### Crystals of the CsCl type: density, Drude plasma energy and volume per atom

The table covers 10 crystals of the CsCl type. For each one it lists the density, Drude plasma energy and volume per atom, as calculated in VASP 6.6.1 with vdW-DF-cx.

```
crystal  density (g/cm³)  Drude plasma energy (eV)  volume per atom (Å³)
AlCo               6.299                      4.02                11.324
TiMo               7.792                      8.62                15.324
NbMo               9.516                      8.43                16.477
AlRh               8.148                      4.89                13.236
AlRu               8.015                      7.80                13.265
AlNi               6.017                      7.26                11.822
GaRu              10.566                      7.53                13.421
TaMo              14.012                      8.14                16.407
MgAu              10.542                      8.79                17.428
RuSi               8.620                      5.63                12.440
```

Of all the crystals listed, MgAu has the highest Drude plasma energy (8.79 eV) and AlCo the lowest (4.02 eV). A larger volume per atom usually goes with a higher Drude plasma energy in this table. This is a tendency, and it has exceptions.

AlRh and AlNi run against this: AlRh has the larger volume per atom (13.236 Å³ against 11.822 Å³), yet its Drude plasma energy is lower (4.89 eV against 7.26 eV). With 13.236 Å³ and 13.265 Å³, AlRh and AlRu are almost equal in volume per atom, yet the Drude plasma energy is 4.89 eV for AlRh and 7.80 eV for AlRu. Averaged over the 4 crystals that contain aluminium, the Drude plasma energy is 5.99 eV, compared with 7.86 eV for the remaining ones.